Mean nearest-neighbour distance and density for a set of crystals that contain gallium

For 11 crystals that contain gallium, the mean nearest-neighbour distance and density given here were calculated with PET-MAD-S 1.6+D3(BJ), using UPET 0.3.1. Unlike the other columns, the mean atomic mass is obtained from the formula alone and not from the calculations.

| crystal | mean nearest-neighbour distance (Å) | mean atomic mass (u) | density (g/cm³) |
|---|---|---|---|
| Ga4Bi2SbP (I-42m) | 2.5124 | 106 | 6.43 |
| Ga3InTe4 (P3m1) | 2.6157 | 104 | 5.51 |
| AlGaIn2Sb4 (I-42m) | 2.7021 | 102 | 5.36 |
| Al2Ga2BiAs3 (Pm) | 2.4851 | 78 | 5.27 |
| AlGaIn2Se3S (P3m1) | 2.5214 | 74 | 4.74 |
| GaInAsP (Pm) | 2.4216 | 73 | 5.07 |
| MgAlGaSe4 (I-4) | 2.4227 | 62 | 4.15 |
| AlGaAsP (Pmm2) | 2.3900 | 51 | 3.96 |
| GaAsS4 (I-4) | 2.1975 | 45 | 3.23 |
| Al2GaInP4 (Pm) | 2.3737 | 45 | 3.52 |
| MgGa2O4 (spinel) | 1.9715 | 33 | 5.26 |

A tendency can be seen for the density to be higher in those crystals whose mean atomic mass is higher. The tendency does not hold for MgAlGaSe4 and MgGa2O4. With a mean atomic mass of 62 u, MgAlGaSe4 exceeds MgGa2O4 (33 u) in this respect, but its density of 4.15 g/cm³ is lower than that of MgGa2O4, which is 5.26 g/cm³. Although its atoms are heavier, MgAlGaSe4 is the less dense of the two, because they take up more room: a volume per atom of 24.996 Å³ against 10.280 Å³ for MgGa2O4.